Density of states near the Fermi level, formation energy and mean nearest-neighbour distance of crystals of space group Cm

This table covers 11 crystals of space group Cm. Their density of states near the Fermi level, formation energy and mean nearest-neighbour distance were calculated in SIESTA 5.4.2 at the vdW-DF-cx level. Unlike the other columns, the mean atomic mass follows directly from the formula.

```json
[
  {"crystal": "AlGa2As2N", "DOS within 0.2 eV of the Fermi level (states/eV per atom)": 0.03, "mean atomic mass (u)": 55.05, "formation energy (eV/atom)": -0.412, "mean nearest-neighbour distance (Å)": 2.13},
  {"crystal": "CdPbS2", "DOS within 0.2 eV of the Fermi level (states/eV per atom)": 0.08, "mean atomic mass (u)": 95.93, "formation energy (eV/atom)": -0.631, "mean nearest-neighbour distance (Å)": 2.69},
  {"crystal": "WMoAs2P2", "DOS within 0.2 eV of the Fermi level (states/eV per atom)": 0.19, "mean atomic mass (u)": 81.93, "formation energy (eV/atom)": -0.257, "mean nearest-neighbour distance (Å)": 2.38},
  {"crystal": "GaInSbN", "DOS within 0.2 eV of the Fermi level (states/eV per atom)": 0.24, "mean atomic mass (u)": 80.08, "formation energy (eV/atom)": -0.056, "mean nearest-neighbour distance (Å)": 2.22},
  {"crystal": "AlInSbN", "DOS within 0.2 eV of the Fermi level (states/eV per atom)": 0.24, "mean atomic mass (u)": 69.39, "formation energy (eV/atom)": -0.284, "mean nearest-neighbour distance (Å)": 2.19},
  {"crystal": "TaReWP3", "DOS within 0.2 eV of the Fermi level (states/eV per atom)": 0.40, "mean atomic mass (u)": 107.32, "formation energy (eV/atom)": -0.521, "mean nearest-neighbour distance (Å)": 2.45},
  {"crystal": "TaVWP3", "DOS within 0.2 eV of the Fermi level (states/eV per atom)": 0.43, "mean atomic mass (u)": 84.78, "formation energy (eV/atom)": -0.762, "mean nearest-neighbour distance (Å)": 2.43},
  {"crystal": "ReMoS4", "DOS within 0.2 eV of the Fermi level (states/eV per atom)": 0.44, "mean atomic mass (u)": 68.40, "formation energy (eV/atom)": -0.796, "mean nearest-neighbour distance (Å)": 2.40},
  {"crystal": "TaWMoP3", "DOS within 0.2 eV of the Fermi level (states/eV per atom)": 0.50, "mean atomic mass (u)": 92.28, "formation energy (eV/atom)": -0.690, "mean nearest-neighbour distance (Å)": 2.46},
  {"crystal": "NbMoSe4", "DOS within 0.2 eV of the Fermi level (states/eV per atom)": 0.60, "mean atomic mass (u)": 84.12, "formation energy (eV/atom)": -0.775, "mean nearest-neighbour distance (Å)": 2.57},
  {"crystal": "TaWTe2S2", "DOS within 0.2 eV of the Fermi level (states/eV per atom)": 0.69, "mean atomic mass (u)": 114.02, "formation energy (eV/atom)": -0.609, "mean nearest-neighbour distance (Å)": 2.55}
]
```

Broadly, a larger mean nearest-neighbour distance goes with a higher mean atomic mass in this set. Despite a mean nearest-neighbour distance of 2.57 Å, larger than the 2.45 Å of TaReWP3, NbMoSe4 has a mean atomic mass of 84.12 u, which is lower than the 107.32 u of TaReWP3.

For NbMoSe4 and TaWTe2S2, the mean nearest-neighbour distance barely differs (2.57 Å, 2.55 Å), while the mean atomic mass does (84.12 u, 114.02 u). In this set, the mean nearest-neighbour distance is largest for CdPbS2 (2.69 Å) and smallest for AlGa2As2N (2.13 Å).

Calculations of this kind do not show whether all of these crystals can be made, and some exist only on paper.